## Computed volume per atom and density of crystals of space group Fd-3m

Using PET-OMat-S+D3(BJ) within UPET, we calculated the volume per atom and density of 9 crystals of space group Fd-3m. The results are collected in the table. The mean atomic mass listed in the table is derived from the composition rather than from the calculations.

```
crystal   volume per atom (Å³)  mean atomic mass (u)  density (g/cm³)
GeO2                    21.094                 34.88            2.745
V2Cd2O7                 11.459                 39.88            5.779
Nb2Cd2O7                13.136                 47.51            6.006
Yb2Ti2O7                11.367                 50.35            7.356
La2Hf2O7                14.103                 67.89            7.994
Ta2Cd2O7                12.985                 63.52            8.123
Nd2Hf2O7                13.740                 68.86            8.322
Ru2Bi2O7                12.496                 66.55            8.844
Hf3N4                   13.059                 84.50           10.744
```

Within this table, no clear relation between the density and the volume per atom is apparent. For a crystal, the density follows from dividing the mean atomic mass by the volume per atom. A factor of 1.6605 converts the result from u per Å³ to g/cm³.